### Band gap, volume per atom and effective hole mass of crystals that contain scandium

The table lists band gap, volume per atom and effective hole mass for 8 crystals that contain scandium, calculated with vdW-DF-cx in SIESTA.

```
crystal	structure	band gap (eV)	volume per atom (Å³)	hole mass (mₑ)
LuScSi2O7	C2	4.8	11.998	2.696
ScSbO3	R3m	2.8	14.495	1.671
Sc2H3Br3	R32	1.8	15.963	0.520
ScCu3Se3	R-3	1.0	18.430	0.319
ScN	P6_3/mmc	0.4	13.291	0.333
Y2ScAlN4	Cmmm	0.4	12.554	0.318
YSc6InN8	Cmmm	0.4	11.899	0.390
ScInH2F2	R3m	0.7	15.618	0.642
```

The effective hole mass and the band gap tend to rise together: a larger effective hole mass mostly comes with a larger band gap. Compare YSc6InN8 and ScCu3Se3: the effective hole mass is larger for YSc6InN8 (0.390 mₑ, against 0.319 mₑ), but the band gap is smaller (0.4 eV, against 1.0 eV). 3 crystals here contain nitrogen. Their band gap averages 0.4 eV, against 2.2 eV for the others.